**Crystals of space group Pm that contain germanium: density, volume per atom, bulk modulus and Debye temperature**

This table gives density, volume per atom, bulk modulus and Debye temperature for 9 crystals of space group Pm that contain germanium. Calculations done in UPET 0.3.1 at the PET-OMat-S level.

| crystal | density (g/cm³) | volume per atom (Å³) | bulk modulus (GPa) | elastic Debye temperature (K) |
|---|---|---|---|---|
| SiGe3Sn6 | 5.146 | 30.92 | 42 | 237.37 |
| Co3W3Si2GeSn | 10.956 | 14.79 | 184 | 296.62 |
| Ni3Pd3SiGe2 | 9.099 | 13.56 | 160 | 315.19 |
| Pd4Ir4Si7Ge | 10.124 | 15.01 | 173 | 363.31 |
| Ni3IrSi3Ge | 8.263 | 13.19 | 167 | 408.04 |
| CoNi3Si2Ge2 | 7.088 | 12.78 | 157 | 431.96 |
| ZrTi3Si2Ge2 | 5.545 | 16.33 | 133 | 472.06 |
| Si4GePbN8 | 4.957 | 12.06 | 154 | 561.14 |
| Hf2SiGeO8 | 7.525 | 10.77 | 220 | 590.14 |

Trend: larger volume per atom, lower Debye temperature. It holds for most rows, not all. Compare ZrTi3Si2Ge2 and Ni3Pd3SiGe2. ZrTi3Si2Ge2 has the larger volume per atom, 16.33 Å³ against 13.56 Å³. But its Debye temperature is higher, 472.06 K against 315.19 K. The Debye temperature of Hf2SiGeO8 is the highest here, 590.14 K. That of SiGe3Sn6 is the lowest, 237.37 K.